The following table covers 18 tantalum vacancies in crystals that contain oxygen. Their maximum shift of a host atom and outward shift of the neighbours are not measured values but results of PBE calculations that I carried out with VASP 6.6.1.

\begin{tabular}{lrrrr}
\hline
crystal & crystal structure & defect & max. shift of a host atom (Å) & mean outward shift of neighbours (Å) \\
\hline
Ta2O5 & Cmmm & Ta vacancy, cell of 27 atoms & 1.28 & -0.1 \\
TaAsO5 & P4/nmm & Ta vacancy, cell of 27 atoms & 0.09 & 0.0 \\
TaSbO5 & C2/m & Ta vacancy, cell of 27 atoms & 0.46 & 0.1 \\
LiTa2AgO6 & R3 & Ta vacancy (site 2 of 2), cell of 39 atoms & 1.19 & 0.2 \\
TaFeO4 & P2\_1/c & Ta vacancy, cell of 35 atoms & 0.38 & 0.2 \\
K3Ta2NbO9 & P-3m1 & Ta vacancy, cell of 29 atoms & 0.35 & 0.2 \\
TaInO4 & P2/c & Ta vacancy, cell of 23 atoms & 0.35 & 0.2 \\
YTaO4 & C2/c & Ta vacancy, cell of 23 atoms & 0.38 & 0.2 \\
LaYTa2O8 & P2 & Ta vacancy (site 1 of 2), cell of 23 atoms & 0.40 & 0.2 \\
Li2TaSbO6 & R-3 & Ta vacancy, cell of 39 atoms & 0.77 & 0.2 \\
TaNbO5 & P2\_1/m & Ta vacancy, cell of 27 atoms & 0.88 & 0.2 \\
NaLiTa2O6 & R3 & Ta vacancy (site 1 of 2), cell of 39 atoms & 0.59 & 0.2 \\
MgHfTa2O8 & P2 & Ta vacancy (site 1 of 2), cell of 23 atoms & 0.36 & 0.2 \\
ScTaO4 & I4\_1md & Ta vacancy, cell of 35 atoms & 0.66 & 0.2 \\
MgTaNbO6 & P4\_2nm & Ta vacancy, cell of 35 atoms & 0.66 & 0.3 \\
Ba2TaBiO6 & R-3 & Ta vacancy, cell of 39 atoms & 0.39 & 0.3 \\
LiTaO3 & R-3 & Ta vacancy, cell of 39 atoms & 0.65 & 0.3 \\
LuYTa2O8 & P2 & Ta vacancy (site 2 of 2), cell of 23 atoms & 0.98 & 0.4 \\
\hline
\end{tabular}

At 1.28 Å, the maximum shift of a host atom of the Ta vacancy in Ta2O5 is the largest in the set. The smallest maximum shift of a host atom belongs to the Ta vacancy in TaAsO5, with 0.09 Å. I find no clear connection between the outward shift of the neighbours and the maximum shift of a host atom of these crystals.